The table lists the band gap and formation energy of 17 crystals that contain gallium. All values were calculated with r2SCAN+D4 in the unnamed code.

| crystal | structure | band gap (eV) | formation energy (eV/atom) |
|---|---|---|---|
| Ga4Se3S | P3m1 | 1.57 | −0.71 |
| AlGa3As2P2 | P-1 | 0.70 | −0.33 |
| AlGa4InAs6 | R3 | 0.87 | −0.44 |
| Ga4AsP3 | Amm2 | 1.65 | −0.50 |
| Al3GaAs2P2 | P-1 | 0.64 | −0.34 |
| ZnAlGaO4 | Imma | 3.99 | −2.50 |
| Ga2PN | P-6m2 | 0.00 | 0.31 |
| AlGaBi2 | I-42d | 0.00 | 0.01 |
| GaCdCuS3 | Cm | 0.72 | −0.76 |
| Ga2O3 | Cmcm | 2.39 | −1.87 |
| GaInS2 | P6_3mc | 1.51 | −0.76 |
| Ga2Ag2Se3S | P3m1 | 0.00 | −0.12 |
| Be2GaCuS4 | I-42m | 2.49 | −1.01 |
| GaCuSiO4 | Cc | 0.92 | −1.99 |
| GaN | zinc blende | 2.24 | −0.71 |
| Ga2Te5 | I4/m | 1.23 | −0.29 |
| GaInSeS | P-6m2 | 1.16 | −0.69 |

The formation energy of Ga2PN is the highest in this set, at 0.31 eV/atom. At the other end, ZnAlGaO4 has a formation energy of −2.50 eV/atom. In this table, the band gap mostly falls as the formation energy rises. A few crystals may depart from this.

Compare GaN with GaCuSiO4. The formation energy is −0.71 eV/atom for GaN and −1.99 eV/atom for GaCuSiO4. The band gap, however, is 2.24 eV for GaN and 0.92 eV for GaCuSiO4, so that of GaN is larger. Another exception is found for Ga4AsP3 and GaCdCuS3. The formation energy of Ga4AsP3 is higher, at −0.50 eV/atom compared with −0.76 eV/atom for GaCdCuS3. Yet the band gap of Ga4AsP3 is larger, at 1.65 eV compared with 0.72 eV. The mean formation energy is −2.12 eV/atom for the 3 crystals that contain oxygen. It is −0.45 eV/atom for all other crystals listed. These calculations say nothing about whether all the crystals can be made. A few of them exist only on paper.